**Computed substitution energy, change in volume per atom and distance to the site's neighbours in germanium-doped crystals**

The table lists 8 germanium-doped crystals with their substitution energy, change in volume per atom and distance to the site's neighbours, all calculated with PBEsol in the unnamed code.

```
crystal    crystal structure                                                                defect  substitution energy (eV)  change in volume (%)  mean distance to neighbours (Å)
AlGaO3                   R3c                                            Ge-doped, cell of 40 atoms                      5.89                 2.183                            2.026
CaLi2SiO4              I-42m                                            Ge-doped, cell of 32 atoms                      3.55                 1.529                            1.762
AlGa2SbP2               Imm2  Ge-doped, −2.25% biaxial strain in the (001) plane, cell of 30 atoms                      1.28                 0.506                            2.506
Zn2GaNO2              Cmc2_1                                            Ge-doped, cell of 36 atoms                      1.10                 0.750                            1.843
AlAu4                   R-3m                                            Ge-doped, cell of 35 atoms                      0.98                 0.424                            2.841
In2SbAs                  R3m                                            Ge-doped, cell of 28 atoms                      0.61                -1.602                            2.603
ThTc2Si2              I4/mmm   Ge-doped, +1.6% biaxial strain in the (001) plane, cell of 25 atoms                      0.52                 0.515                            2.493
Si                      Ia-3                                            Ge-doped, cell of 64 atoms                      0.17                 0.166                            2.409
```

As a tendency, the crystals with the larger changes in volume per atom are those with the smaller distances to the site's neighbours, with some exceptions. This does not hold for Ge-doped AlGa2SbP2 against Ge-doped Si. With 0.506 % its change in volume per atom is larger than the 0.166 % of Ge-doped Si, but its distance to the site's neighbours is larger: 2.506 Å compared with 2.409 Å.

The defects are neutral, and their energies are for atoms exchanged with the pure elements.